Using SevenNet-0+D3(BJ) in SevenNet 0.13.0, the volume per atom and Debye temperature were calculated for 18 crystals of space group F-43m, and these values make up the table below.

```
crystal     volume per atom (Å³)  elastic Debye temperature (K)
SrTaSbO6                   13.74                            554
BaSrTiSnO6                 13.24                            547
MgZnAl4O8                   9.55                            740
CsRbPtI6                   39.22                             84
Si5SnN8                     9.25                            875
SiGe5N8                     9.76                            741
MgZnGa4O8                  10.60                            523
TaPbSbO6                   13.89                            382
MgSc4ZnO8                  11.99                            577
Hf5SiN8                    12.20                            441
MgZnIn4O8                  13.01                            398
Ti5SiN8                    10.28                            690
Cd4SiSnO8                  13.06                            339
HfSi5N8                     9.16                            694
TiSiO4                     20.75                            439
BaSrZrTiO6                 13.59                            549
MgIn4CdO8                  13.66                            362
Mg4SiSnO8                  10.46                            646
```

There is a tendency in the table for a higher Debye temperature to go together with a smaller volume per atom, even if not every crystal fits it. SrTaSbO6 does not follow this trend, however: its Debye temperature is higher than that of MgZnIn4O8 (554 K against 398 K), yet its volume per atom, 13.74 Å³, is larger than the 13.01 Å³ of MgZnIn4O8.